## Crystals of three elements: calculated electronic permittivity, static permittivity and formation energy

The electronic permittivity, static permittivity and formation energy in this table belong to 8 crystals of three elements and result from calculations with PBEsol in the unnamed code.

\begin{tabular}{lrrr}
\hline
crystal & electronic relative permittivity & static relative permittivity & formation energy (eV/atom) \\
\hline
LiScS2 (R-3m) & 7.2 & 19.53 & -1.85 \\
Ba2Ag2O3 (C2/m) & 4.7 & 11.26 & -1.54 \\
Sr4TeS3 (Pm-3m) & 5.2 & 14.28 & -2.01 \\
Al5InN6 (P31m) & 5.0 & 9.44 & -1.21 \\
In2TeS2 (I4\_1md) & 6.1 & 9.01 & -0.46 \\
Sr2Nb2O7 (C2/m) & 3.5 & 11.88 & -2.94 \\
Sn2SeS3 (C2) & 6.4 & 11.07 & -0.31 \\
Li5BrCl4 (I4/mmm) & 3.2 & 13.98 & -1.84 \\
\hline
\end{tabular}

Sn2SeS3 has the highest formation energy in the table, -0.31 eV/atom, and Sr2Nb2O7 has the lowest, -2.94 eV/atom. As the formation energy rises, the static permittivity tends to fall.

The tendency breaks for LiScS2 and Sr2Nb2O7. With -1.85 eV/atom against -2.94 eV/atom, the formation energy of LiScS2 is higher, yet its static permittivity (19.53) is higher than that of Sr2Nb2O7 (11.88). Averaged over the 4 crystals that contain sulfur, the formation energy comes to -1.16 eV/atom. The other crystals give a mean of -1.88 eV/atom.